## Table of band gap, ionisation energy and electron affinity for a set of films that contain tin

Listed below are the band gap, ionisation energy and electron affinity of 11 films that contain tin. All values are calculated, with revTPSS as the method and VASP as the program. The geometries were not relaxed in the present calculations. They had been relaxed earlier with r2SCAN.

```json
[
  {"crystal": "Mg3SnPb2Se6(010)", "crystal structure": "C2/m", "film": "18.5 Å", "band gap (eV)": 0.495, "ionisation energy (eV)": 3.995, "electron affinity (eV)": 3.5},
  {"crystal": "SnPb2Te2Se(100)", "crystal structure": "Imm2", "film": "8.9 Å", "band gap (eV)": 0.594, "ionisation energy (eV)": 4.394, "electron affinity (eV)": 3.8},
  {"crystal": "TiSnS4(110)", "crystal structure": "Imma", "film": "7.5 Å", "band gap (eV)": 0.742, "ionisation energy (eV)": 6.207, "electron affinity (eV)": 5.5},
  {"crystal": "SnO2(001)", "crystal structure": "P4_2/mnm", "film": "6.4 Å", "band gap (eV)": 1.009, "ionisation energy (eV)": 6.819, "electron affinity (eV)": 5.8},
  {"crystal": "Sn3Te2Se(11-20)", "crystal structure": "P-3m1", "film": "4.4 Å", "band gap (eV)": 1.082, "ionisation energy (eV)": 4.724, "electron affinity (eV)": 3.6},
  {"crystal": "Sn3TeSe2(11-20)", "crystal structure": "P-3m1", "film": "4.4 Å", "band gap (eV)": 1.160, "ionisation energy (eV)": 4.748, "electron affinity (eV)": 3.6},
  {"crystal": "Si3Ge2Sn(11-20)", "crystal structure": "P3m1", "film": "8.1 Å, H-capped", "band gap (eV)": 1.188, "ionisation energy (eV)": 4.649, "electron affinity (eV)": 3.5},
  {"crystal": "SnPb2Se3(11-20)", "crystal structure": "P-3m1", "film": "4.3 Å", "band gap (eV)": 1.393, "ionisation energy (eV)": 4.611, "electron affinity (eV)": 3.2},
  {"crystal": "GeSnO4(100)", "crystal structure": "P-42_1m", "film": "9.2 Å", "band gap (eV)": 1.879, "ionisation energy (eV)": 7.949, "electron affinity (eV)": 6.1},
  {"crystal": "HfSnO4(110)", "crystal structure": "I4_1md", "film": "9.7 Å", "band gap (eV)": 2.578, "ionisation energy (eV)": 7.801, "electron affinity (eV)": 5.2},
  {"crystal": "Cs2SnCl6(111)", "crystal structure": "Fm-3m", "film": "6.2 Å", "band gap (eV)": 3.291, "ionisation energy (eV)": 6.877, "electron affinity (eV)": 3.6}
]
```

At the upper end of the range, Cs2SnCl6(111) reaches a band gap of 3.291 eV. At the lower end stands Mg3SnPb2Se6(010), with 0.495 eV. Crystals with a higher ionisation energy tend to have a larger band gap as well, although the relation is not strict. This does not hold for TiSnS4(110) and SnPb2Se3(11-20). The ionisation energy is 6.207 eV for TiSnS4(110) and 4.611 eV for SnPb2Se3(11-20), while the band gap is 0.742 eV and 1.393 eV, so the band gap of TiSnS4(110) is smaller.